Table of lanthanum vacancies with their computed defect formation energy, maximum shift of a host atom and outward shift of the neighbours

The table below lists 9 lanthanum vacancies with their defect formation energy, maximum shift of a host atom and outward shift of the neighbours. All of these values come from MACE-MPA-0 calculations run in MACE.

```
crystal     crystal structure                                                                defect  defect formation energy (eV)  max. shift of a host atom (Å)  mean outward shift of neighbours (Å)
LaYO3                    P2/m                                          La vacancy, cell of 29 atoms                          9.59                          1.882                                 0.369
LaRh3B2                P6/mmm                                          La vacancy, cell of 35 atoms                          1.45                          0.689                                -0.052
NaLaZr2O6                Imm2                                          La vacancy, cell of 39 atoms                         10.43                          0.388                                 0.335
La3Al3N2O6                 Cm                    La vacancy (next to 1 N and 3 O), cell of 27 atoms                          8.21                          0.317                                 0.136
LaTe3                       –                                   La vacancy, sheet, cell of 31 atoms                          1.37                          0.165                                -0.035
LaHg2                  P6/mmm  La vacancy, −1% biaxial strain in the (0001) plane, cell of 35 atoms                          1.95                          0.164                                -0.001
LaSbTe                 P4/nmm                                          La vacancy, cell of 23 atoms                          5.39                          0.130                                 0.012
LaCl3                  P6_3/m                                          La vacancy, cell of 23 atoms                         11.90                          0.098                                 0.054
LaB6                    Pm-3m                                          La vacancy, cell of 27 atoms                          0.72                          0.004                                 0.003
```

The outward shift of the neighbours spans from -0.052 Å for the La vacancy in LaRh3B2 up to 0.369 Å for the La vacancy in LaYO3. In general, a larger outward shift of the neighbours comes with a higher defect formation energy in this table, with some exceptions. One pair that breaks the pattern is the La vacancy in LaYO3 and the La vacancy in LaCl3. The outward shift of the neighbours of the La vacancy in LaYO3 is 0.369 Å and that of the La vacancy in LaCl3 is 0.054 Å, yet the defect formation energy of the La vacancy in LaYO3, 9.59 eV, is lower than the 11.90 eV of the La vacancy in LaCl3. The same thing happens with the La vacancy in LaB6 and the La vacancy in LaRh3B2. The La vacancy in LaB6 has a larger outward shift of the neighbours than the La vacancy in LaRh3B2 (0.003 Å versus -0.052 Å), and still its defect formation energy is lower, 0.72 eV compared with 1.45 eV. For the 3 crystals that contain oxygen, the outward shift of the neighbours averages 0.280 Å, compared with -0.003 Å for the remaining ones. The defects are neutral, and their energies are for atoms exchanged with the pure elements.